The density of states near the Fermi level and work function of films that contain sodium

GPAW 26.7.0 was used with PBEsol to calculate the density of states near the Fermi level and work function of 8 films that contain sodium. The table gives the results.

| crystal | crystal structure | film | DOS within 0.2 eV of the Fermi level (states/eV per atom) | work function (eV) |
|---|---|---|---|---|
| Cs5Na2Y7(10-10) | – | 8 Å, Na at the surface | 1.55 | 2.15 |
| NaO2(010) | – | 8 Å, O at the surface | 1.16 | 4.74 |
| NaSnS2(11-20) | R-3m | 5.8 Å | 0.32 | 4.55 |
| Na2AlTlSi2(100) | – | 8 Å, Tl at the surface | 0.40 | 3.70 |
| Na3C2O4(010) | – | 8 Å, C at the surface | 0.36 | 3.17 |
| NaMoO2(11-20) | R-3m | 8.5 Å | 0.37 | 2.44 |
| NaBi(110) | – | 14 Å, Na at the surface | 0.46 | 3.15 |
| NaPb(110) | P4/mmm | 11.9 Å | 0.42 | 3.18 |

No clear trend links the work function to the density of states near the Fermi level in these crystals. For Cs5Na2Y7(10-10), the density of states near the Fermi level is 1.55 states/eV per atom. No other crystal here reaches that. At the other end stands NaSnS2(11-20), with 0.32 states/eV per atom.